Point defects in crystals that contain germanium, calculated defect formation energy, outward shift of the neighbours and maximum shift of a host atom

This table covers 7 point defects in crystals that contain germanium. Listed are defect formation energy, outward shift of the neighbours and maximum shift of a host atom, calculated at the MACE-MPA-0 level with MACE.

```
crystal    crystal structure                                                       defect  defect formation energy (eV)  mean outward shift of neighbours (Å)  max. shift of a host atom (Å)
Ge2N2O                Cmc2_1                                  N vacancy, cell of 29 atoms                           1.8                                  −0.2                           0.23
SiGe2SnO8               Cmm2          O vacancy (next to 2 Ge and 1 Sn), cell of 23 atoms                           4.5                                  −0.1                           0.39
MgGeN2                  P3m1          N vacancy (next to 3 Ge and 1 Mg), cell of 35 atoms                           1.7                                  −0.1                           0.10
GeSb2Te4                   –                          Ge vacancy, sheet, cell of 27 atoms                           1.0                                  −0.1                           0.21
SiGe3                   C2/m            Si-on-Ge antisite (site 1 of 3), cell of 32 atoms                           0.0                                   0.0                           0.05
Si2Ge3Sn                P3m1  Si-on-Ge antisite (next to 1 Si and 3 Sn), cell of 24 atoms                           0.0                                   0.0                           0.07
GePb             zinc blende                          Pb-on-Ge antisite, cell of 32 atoms                           0.7                                   0.2                           0.21
```

Defect formation energy and maximum shift of a host atom tend to rise together: where defect formation energy is higher, maximum shift of a host atom is usually larger. An exception: the N vacancy in MgGeN2 has a defect formation energy of 1.7 eV against 0.7 eV for the Pb-on-Ge antisite in GePb, so the higher value, but a maximum shift of a host atom of 0.10 Å against 0.21 Å, which is smaller.